### Maximum zone-centre phonon frequency without LO shift and Young's modulus of crystals of three elements from calculation

For 14 crystals of three elements, the maximum zone-centre phonon frequency without LO shift and Young's modulus were calculated with SevenNet-l3i5 using SevenNet 0.13.0 and are given below.

```
crystal,"max. phonon at Γ, no LO shift (cm⁻¹)",Young's modulus (GPa)
MoTeO6 (P4mm),834,244
TaV2C3 (P-6m2),698,160
Nb8Ag2O21 (C2/m),880,150
TiTaW (Imma),299,148
TiBiO3 (cubic perovskite),537,143
Al2NiCu2 (R3m),391,126
HfMo4N5 (C2/m),609,126
TaNbP2 (Pmma),374,110
TiGaCu6 (P4/mmm),242,91
In8SbN7 (Cm),507,84
MgZn7S8 (Pm),358,72
Ti6GaAs (P-6m2),270,67
Y6Al2O (Fm-3m),303,53
NaLiSe (half-Heusler),233,31
```

In general, the Young's modulus is higher where the maximum zone-centre phonon frequency without LO shift is higher. In8SbN7 does not follow this tendency: its maximum zone-centre phonon frequency without LO shift is higher than that of TiTaW (507 cm⁻¹ compared with 299 cm⁻¹), yet its Young's modulus is lower (84 GPa compared with 148 GPa). With nearly equal maximum zone-centre phonon frequency without LO shift, 299 cm⁻¹ for TiTaW and 303 cm⁻¹ for Y6Al2O, the two crystals still differ clearly in Young's modulus, 148 GPa compared with 53 GPa. In this set, NaLiSe has the lowest Young's modulus, 31 GPa, and MoTeO6 the highest, 244 GPa.